I calculated the bulk modulus and elastic constant C44 of 10 crystals of space group R-3m with PBEsol in GPAW 26.7.0. The results are in the table. For completeness: the mean atomic mass is derived from the formula alone.

<table>
<tr><th>crystal</th><th>bulk modulus (GPa)</th><th>C44 (GPa)</th><th>mean atomic mass (u)</th></tr>
<tr><td>SiGe</td><td>81.6</td><td>50.15</td><td>50.4</td></tr>
<tr><td>Sn2SeO3</td><td>75.6</td><td>45.12</td><td>60.7</td></tr>
<tr><td>SiSn</td><td>61.7</td><td>32.48</td><td>73.4</td></tr>
<tr><td>LiYS2</td><td>53.5</td><td>25.43</td><td>40.0</td></tr>
<tr><td>NaYS2</td><td>49.1</td><td>27.01</td><td>44.0</td></tr>
<tr><td>KYS2</td><td>47.5</td><td>29.12</td><td>48.0</td></tr>
<tr><td>RbYS2</td><td>46.9</td><td>28.51</td><td>59.6</td></tr>
<tr><td>K2SrC2O6</td><td>46.6</td><td>13.67</td><td>26.0</td></tr>
<tr><td>LiYTe2</td><td>36.8</td><td>19.76</td><td>87.8</td></tr>
<tr><td>RbBiTe2</td><td>27.7</td><td>18.66</td><td>137.4</td></tr>
</table>

Of the crystals in the table, SiGe has the highest bulk modulus, 81.6 GPa, and RbBiTe2 the lowest bulk modulus, 27.7 GPa. Crystals with a higher elastic constant C44 mostly have a higher bulk modulus as well, though not without exceptions.

An exception is KYS2: its elastic constant C44 is higher than that of LiYS2 (29.12 GPa against 25.43 GPa), yet its bulk modulus is lower (47.5 GPa against 53.5 GPa). Down one group, with the rest of the formula fixed, the bulk modulus falls at each step: LiYS2 53.5 GPa, NaYS2 49.1 GPa, KYS2 47.5 GPa, RbYS2 46.9 GPa.